### Table of mean nearest-neighbour distance and band gap for films that contain tellurium

Calculated values of the mean nearest-neighbour distance and band gap follow for 10 films that contain tellurium. The method is PBE, and the program is Quantum ESPRESSO 7.5.

| crystal | crystal structure | film | mean nearest-neighbour distance (Å) | band gap (eV) |
|---|---|---|---|---|
| Pt3Te2Se4(100) | C2/m | 6.7 Å | 2.54 | 0.0 |
| Pb3TeSe2(010) | C2/m | 20.2 Å | 3.03 | 0.4 |
| TeS2(001) | – | 10 Å, S at the surface | 2.58 | 0.0 |
| Zn5TeSe2S2(100) | I-4m2 | 4.0 Å | 2.36 | 1.8 |
| MgTe(10-10) | wurtzite | 16.0 Å | 2.78 | 2.4 |
| Pb2TeSe(11-20) | R-3m | 6.8 Å | 3.08 | 0.0 |
| Pd3Te4Se2(10-10) | – | 11 Å, Se at the surface | 2.64 | 0.0 |
| CoTe2(110) | Pa-3 | 8.9 Å | 2.52 | 0.0 |
| Cd6Te5Se(10-10) | P31m | 20.8 Å | 2.78 | 1.0 |
| K2SnTe3(001) | Cmce | 13.3 Å | 3.04 | 1.2 |

In the table, Pb2TeSe(11-20) has the largest mean nearest-neighbour distance, at 3.08 Å, and Zn5TeSe2S2(100) has the smallest mean nearest-neighbour distance, at 2.36 Å. No clear connection between the band gap and the mean nearest-neighbour distance can be seen here.